# Computed values of change in volume per atom and distance to the site's neighbours in point defects in crystals that contain antimony

This table covers 14 point defects in crystals that contain antimony. For each crystal it gives change in volume per atom and distance to the site's neighbours. The values come from r2SCAN calculations run in VASP.

| crystal | crystal structure | defect | change in volume (%) | mean distance to neighbours (Å) |
|---|---|---|---|---|
| Ga6SbAs5 | P31m | Be-doped, cell of 36 atoms | −1.61 | 2.3122 |
| Al4SbAs2N | Pmm2 | P-doped, cell of 32 atoms | −0.69 | 2.3634 |
| Al2B3Sb5 | Imm2 | 10% Te | 0.42 | 2.3858 |
| Al2In4Sb3P3 | P3m1 | Zn-doped, cell of 36 atoms | −0.72 | 2.6113 |
| AlGa5Sb6 | P3m1 | Sn-doped, cell of 36 atoms | −0.05 | 2.6188 |
| In5SbAs4 | R3m | 20% Mg | −1.23 | 2.6338 |
| YPtSb | half-Heusler | 25% V | −3.75 | 2.6557 |
| ScPtSb | half-Heusler | Ni-doped, cell of 24 atoms | −1.40 | 2.6834 |
| AlGa2Sb2As | P3m1 | Cd-doped, cell of 24 atoms | 0.96 | 2.7147 |
| GaIn2Sb3 | Imm2 | Ge-doped, cell of 30 atoms | 1.19 | 2.7190 |
| ScNiSb | half-Heusler | 12.5% Ag | 2.58 | 2.7602 |
| Ga2In2Sb3P | R3m | 12.5% Pb | 2.17 | 2.8708 |
| Cd2Sn2Sb3P | C2 | 25% Bi | 1.94 | 3.0059 |
| Bi2SbSe3 | P-3m1 | Pb-doped, cell of 24 atoms | 1.09 | 3.1085 |

The distance to the site's neighbours ranges from 2.3122 Å for Be-doped Ga6SbAs5 to 3.1085 Å for Pb-doped Bi2SbSe3. In this table, a larger distance to the site's neighbours tends to go with a larger change in volume per atom. The tendency has exceptions. Compare YPtSb with 25% V with P-doped Al4SbAs2N. The distance to the site's neighbours is 2.6557 Å for YPtSb with 25% V and 2.3634 Å for P-doped Al4SbAs2N, so it is larger for YPtSb with 25% V. The change in volume per atom is −3.75 % for YPtSb with 25% V and −0.69 % for P-doped Al4SbAs2N, which is smaller for YPtSb with 25% V. The 4 crystals that contain arsenic have a mean distance to the site's neighbours of 2.5060 Å. The other crystals have a mean distance to the site's neighbours of 2.7419 Å.